Films that contain indium: band gap and mean nearest-neighbour distance

For 10 films that contain indium, band gap and mean nearest-neighbour distance were calculated with CP2K 2026.2 at the PBE+D3(BJ) level, and the results are collected below.

```json
[
  {"crystal": "In2Si2O7(110)", "crystal structure": "C2/m", "film": "15.4 Å", "band gap (eV)": 2.12, "mean nearest-neighbour distance (Å)": 1.73},
  {"crystal": "InN(11-20)", "crystal structure": "wurtzite", "film": "3.6 Å", "band gap (eV)": 1.09, "mean nearest-neighbour distance (Å)": 2.09},
  {"crystal": "In2O3(0001)", "crystal structure": "R-3c", "film": "9.7 Å", "band gap (eV)": 1.29, "mean nearest-neighbour distance (Å)": 2.11},
  {"crystal": "AlGa2In3As3P3(10-10)", "crystal structure": "P31m", "film": "12.3 Å", "band gap (eV)": 1.07, "mean nearest-neighbour distance (Å)": 2.45},
  {"crystal": "InP(110)", "crystal structure": "zinc blende", "film": "8.4 Å", "band gap (eV)": 1.26, "mean nearest-neighbour distance (Å)": 2.55},
  {"crystal": "In5SbAs2P2(100)", "crystal structure": "Imm2", "film": "6.6 Å", "band gap (eV)": 0.54, "mean nearest-neighbour distance (Å)": 2.62},
  {"crystal": "GaIn2Sb2P(010)", "crystal structure": "Imm2", "film": "6.7 Å", "band gap (eV)": 0.00, "mean nearest-neighbour distance (Å)": 2.63},
  {"crystal": "InAs(110)", "crystal structure": "zinc blende", "film": "6.5 Å", "band gap (eV)": 0.50, "mean nearest-neighbour distance (Å)": 2.66},
  {"crystal": "Al3InCu(001)", "crystal structure": "–", "film": "12 Å, In at the surface", "band gap (eV)": 0.00, "mean nearest-neighbour distance (Å)": 2.66},
  {"crystal": "La2Al3In3(0001)", "crystal structure": "–", "film": "9 Å, In at the surface", "band gap (eV)": 0.00, "mean nearest-neighbour distance (Å)": 2.96}
]
```

With some exceptions, the crystals whose band gap is larger show a smaller mean nearest-neighbour distance. For InAs(110) and GaIn2Sb2P(010), things go the other way: InAs(110) leads in band gap with 0.50 eV against 0.00 eV, but its mean nearest-neighbour distance is larger, at 2.66 Å compared with 2.63 Å. Taking the 3 crystals that contain aluminium separately, their mean band gap is 0.36 eV, and that of the others 0.97 eV.